### Lattice parameter a, maximum zone-centre phonon frequency without LO shift and minimum optical phonon frequency of crystals of space group P4mm: calculated values

Calculations with rVV10 in the unnamed plane-wave code gave the lattice parameter a, maximum zone-centre phonon frequency without LO shift and minimum optical phonon frequency for 8 crystals of space group P4mm, which are tabulated below.

| crystal | a (Å) | max. phonon at Γ, no LO shift (cm⁻¹) | min. optical phonon at Γ (cm⁻¹) |
|---|---|---|---|
| CdPbO2 | 4.291 | 487.1 | -158 |
| ZnGeO2 | 3.838 | 536.0 | -37 |
| CdSn3O4 | 3.967 | 497.5 | 20 |
| ZnSn3O4 | 3.909 | 516.1 | 29 |
| BaSnO2 | 4.336 | 314.9 | 126 |
| SrSnO2 | 4.207 | 363.7 | 138 |
| CuSnO2 | 3.883 | 508.9 | 146 |
| CaSnO2 | 4.022 | 447.8 | 156 |

In general, a higher maximum zone-centre phonon frequency without LO shift went together with a smaller lattice parameter a, although not in every case. One deviation concerned CdPbO2 and SrSnO2. Although CdPbO2 had the higher maximum zone-centre phonon frequency without LO shift, with 487.1 cm⁻¹ against 363.7 cm⁻¹, its lattice parameter a (4.291 Å) was larger than that of SrSnO2 (4.207 Å). Negative entries in the phonon frequency table stood for imaginary frequencies. These indicated that the structure, as given, was not a stable form.